We consider 12 crystals with the cubic Laves structure. Their lattice parameter a and density were calculated at the PBE level with VASP and are listed in the table. The column for the mean atomic mass is derived from the formula rather than from the calculations.

```
crystal	a (Å)	density (g/cm³)	mean atomic mass (u)
MgB2	5.978	2.84	15.3
Al2Ni	7.052	4.27	37.6
ScSi2	7.194	3.61	33.7
LiGa2	7.615	4.40	48.8
YZn2	7.742	6.29	73.2
PtSe2	7.772	9.99	117.7
ZrTa2	7.883	12.29	151.0
AsSe2	7.994	6.05	77.6
LuTa2	8.066	13.59	179.0
SbAs2	8.117	6.75	90.5
BaW2	8.159	12.35	168.3
YZr2	8.616	5.65	90.5
```

The values of the lattice parameter a span a range between MgB2, at 5.978 Å, and YZr2, at 8.616 Å. Crystals with a higher mean atomic mass tend to have a larger lattice parameter a as well, although the trend is not strict. LuTa2 runs against this trend. Its mean atomic mass is higher than that of YZr2 (179.0 u against 90.5 u), yet its lattice parameter a is smaller (8.066 Å against 8.616 Å).